The shear modulus, mean nearest-neighbour distance and Poisson's ratio of elemental crystals

The table below collects the shear modulus, mean nearest-neighbour distance and Poisson's ratio of 12 elemental crystals, all of them calculated with r2SCAN in the unnamed plane-wave code.

| crystal | shear modulus (GPa) | mean nearest-neighbour distance (Å) | Poisson's ratio |
|---|---|---|---|
| Ge (diamond) | 54.68 | 2.4567 | 0.1943 |
| Li (bcc) | 4.28 | 3.0124 | 0.3523 |
| Sn (R-3) | 24.85 | 2.8672 | 0.2416 |
| Si (R-3) | 70.87 | 2.3520 | 0.1794 |
| Ca (fcc) | 8.96 | 3.9363 | 0.2864 |
| Ag (hcp) | 30.14 | 2.8855 | 0.3656 |
| Mg (hcp) | 22.95 | 3.1495 | 0.2576 |
| Sn (P6_3/mmc) | 25.40 | 2.8394 | 0.2539 |
| Cr (bcc) | 140.78 | 2.4502 | 0.2842 |
| Ag (P6_3/mmc) | 29.91 | 2.8891 | 0.3677 |
| Mn (bcc) | 94.31 | 2.4110 | 0.3604 |
| Be (hcp) | 164.19 | 2.2084 | 0.0421 |

The mean nearest-neighbour distance and the shear modulus tend to run in opposite directions: where the mean nearest-neighbour distance is larger, the shear modulus is mostly lower. Compare Ag (hcp) and Sn (P6_3/mmc). Although the mean nearest-neighbour distance of Ag (hcp) is larger (2.8855 Å against 2.8394 Å), its shear modulus (30.14 GPa) is higher than the 25.40 GPa of Sn (P6_3/mmc).

Another departure occurs between Cr and Si. Here Cr combines the larger mean nearest-neighbour distance, 2.4502 Å as against 2.3520 Å, with a shear modulus of 140.78 GPa that is higher than that of Si (70.87 GPa). Ge, with a mean nearest-neighbour distance of 2.4567 Å, and Cr, with 2.4502 Å, are hardly to be told apart by this measure, but their shear moduli, 54.68 GPa and 140.78 GPa, are clearly different. Among these crystals the shear modulus is highest for Be, at 164.19 GPa, and lowest for Li, at 4.28 GPa.